Gap between filled and empty levels and maximum atomic spin moment computed for a set of chlorine-doped crystals

The table lists gap between filled and empty levels and maximum atomic spin moment for 6 chlorine-doped crystals, calculated with PBE in SIESTA 5.4.2.

| crystal | crystal structure | defect | gap between filled and empty levels (eV) | max. spin moment of an atom (μB) |
|---|---|---|---|---|
| MgZnW2O8 | P2 | Cl-doped, cell of 24 atoms | 0.516 | 0.6 |
| GeSe2 | I-42d | Cl-doped, cell of 24 atoms | 0.140 | 0.1 |
| BaCaW2O8 | I-4 | Cl-doped, cell of 24 atoms | 0.731 | 0.7 |
| NiSbO3 | R3 | Cl-doped, cell of 40 atoms | 0.362 | 1.5 |
| BaTiH2Se2 | Pmm2 | Cl-doped, cell of 24 atoms | 0.000 | 0.3 |
| Mo3Se2S4 | – | Cl-doped, sheet, cell of 27 atoms | 0.182 | 0.6 |

There is a general tendency for a larger maximum atomic spin moment to go with a larger gap between filled and empty levels. The comparison of Cl-doped NiSbO3 with Cl-doped MgZnW2O8 runs against the tendency: the maximum atomic spin moment of Cl-doped NiSbO3 is larger (1.5 μB against 0.6 μB), whereas its gap between filled and empty levels is smaller (0.362 eV against 0.516 eV).